### Films that contain carbon, calculated work function and density of states near the Fermi level

Calculated work function and density of states near the Fermi level for 14 films that contain carbon. Method PBE, program GPAW 26.7.0. Crystal structures were relaxed with PBEsol before these calculations.

```json
[
  {"crystal": "HfTaNbC3(010)", "crystal structure": "Imm2", "film": "9.0 Å", "work function (eV)": 3.4, "DOS within 0.2 eV of the Fermi level (states/eV per atom)": 0.227},
  {"crystal": "W6C5(010)", "crystal structure": "C2/m", "film": "13.7 Å", "work function (eV)": 4.6, "DOS within 0.2 eV of the Fermi level (states/eV per atom)": 0.448},
  {"crystal": "MoC(10-10)", "crystal structure": "NiAs type", "film": "7.5 Å", "work function (eV)": 4.5, "DOS within 0.2 eV of the Fermi level (states/eV per atom)": 0.402},
  {"crystal": "NbWC2(110)", "crystal structure": "P4/mmm", "film": "8.8 Å", "work function (eV)": 4.0, "DOS within 0.2 eV of the Fermi level (states/eV per atom)": 0.523},
  {"crystal": "Ti2CN(110)", "crystal structure": "P4/mmm", "film": "8.5 Å", "work function (eV)": 3.5, "DOS within 0.2 eV of the Fermi level (states/eV per atom)": 0.262},
  {"crystal": "VC(11-20)", "crystal structure": "WC type", "film": "9.8 Å", "work function (eV)": 3.8, "DOS within 0.2 eV of the Fermi level (states/eV per atom)": 0.695},
  {"crystal": "HfTiSiC(100)", "crystal structure": "Pmn2_1", "film": "7.6 Å", "work function (eV)": 3.2, "DOS within 0.2 eV of the Fermi level (states/eV per atom)": 0.435},
  {"crystal": "Zr2Hf3C5(001)", "crystal structure": "–", "film": "12 Å, Zr at the surface", "work function (eV)": 3.9, "DOS within 0.2 eV of the Fermi level (states/eV per atom)": 0.154},
  {"crystal": "HfTiC2(110)", "crystal structure": "P4/mmm", "film": "8.9 Å", "work function (eV)": 4.1, "DOS within 0.2 eV of the Fermi level (states/eV per atom)": 0.172},
  {"crystal": "ZrTiC2(010)", "crystal structure": "Pmmn", "film": "9.0 Å", "work function (eV)": 4.1, "DOS within 0.2 eV of the Fermi level (states/eV per atom)": 0.157},
  {"crystal": "NbC(001)", "crystal structure": "rock salt", "film": "8.9 Å", "work function (eV)": 3.6, "DOS within 0.2 eV of the Fermi level (states/eV per atom)": 0.389},
  {"crystal": "Sr2AuC(001)", "crystal structure": "–", "film": "10 Å, Au at the surface", "work function (eV)": 2.9, "DOS within 0.2 eV of the Fermi level (states/eV per atom)": 0.945},
  {"crystal": "Si2GeC(11-20)", "crystal structure": "R3m", "film": "8.8 Å", "work function (eV)": 4.7, "DOS within 0.2 eV of the Fermi level (states/eV per atom)": 0.257},
  {"crystal": "Hf3Nb2C5(001)", "crystal structure": "–", "film": "12 Å, Nb at the surface", "work function (eV)": 3.7, "DOS within 0.2 eV of the Fermi level (states/eV per atom)": 0.168}
]
```

Range of work function: from 2.9 eV for Sr2AuC(001) to 4.7 eV for Si2GeC(11-20). Work function and density of states near the Fermi level show no consistent trend here.